Below are calculated maximum zone-centre phonon frequency without LO shift and elastic constant C12 for 10 crystals that contain sulfur. The values come from GFN1-xTB calculations run in tblite 0.8.0.

| crystal | structure | max. phonon at Γ, no LO shift (cm⁻¹) | C12 (GPa) |
|---|---|---|---|
| W2Mo2SeS7 | P3m1 | 448 | 37.8 |
| WS2 | R3m | 445 | 40.0 |
| NbW2MoS8 | P3m1 | 444 | 39.9 |
| WSeS | P-6m2 | 444 | 29.9 |
| NbW2MoS8 | P-6m2 | 441 | 40.4 |
| NbW3Se2S6 | P3m1 | 441 | 34.9 |
| TaWMo2S8 | P3m1 | 441 | 44.2 |
| TaMo3S8 | P-6m2 | 407 | 46.3 |
| NbMoS4 | R3m | 393 | 41.4 |
| TiS2 | Fd-3m | 334 | 22.1 |

Sorting by maximum zone-centre phonon frequency without LO shift leaves the elastic constant C12 without a recognizable pattern. Of the entries, 7 contain tungsten. Their mean maximum zone-centre phonon frequency without LO shift is 443 cm⁻¹, compared with 378 cm⁻¹ for the remainder.